**Crystals of space group P-3m1: density and band gap**

Density and band gap, calculated with rev-vdW-DF2 in CP2K, for 11 crystals of space group P-3m1. Values are below. Mean atomic mass here is a formula value, not an output of the runs.

<table>
<tr><th>crystal</th><th>density (g/cm³)</th><th>mean atomic mass (u)</th><th>band gap (eV)</th></tr>
<tr><td>MgH2O2</td><td>2.368</td><td>12</td><td>4.281</td></tr>
<tr><td>YAl5N6</td><td>4.524</td><td>26</td><td>0.274</td></tr>
<tr><td>Ti3Nb3Al2C4</td><td>5.536</td><td>44</td><td>0.000</td></tr>
<tr><td>CaZn2P2</td><td>4.019</td><td>47</td><td>0.892</td></tr>
<tr><td>Pd3P2S8</td><td>3.582</td><td>49</td><td>1.282</td></tr>
<tr><td>SrZn2P2</td><td>4.490</td><td>56</td><td>0.722</td></tr>
<tr><td>Ag2PtF6</td><td>7.301</td><td>58</td><td>1.796</td></tr>
<tr><td>BaZn2P2</td><td>4.863</td><td>66</td><td>0.390</td></tr>
<tr><td>ZrHf2C3</td><td>10.614</td><td>81</td><td>0.000</td></tr>
<tr><td>Ta2NbC3</td><td>12.191</td><td>82</td><td>0.000</td></tr>
<tr><td>HfTaN2</td><td>14.230</td><td>97</td><td>0.000</td></tr>
</table>

Density and band gap tend to move in opposite directions here. There are exceptions. Compare Ag2PtF6 and YAl5N6. Ag2PtF6 has the higher density, 7.301 g/cm³ against 4.524 g/cm³. But its band gap is larger, 1.796 eV against 0.274 eV. Down the group, band gap goes down every step: CaZn2P2 0.892 eV, SrZn2P2 0.722 eV, BaZn2P2 0.390 eV.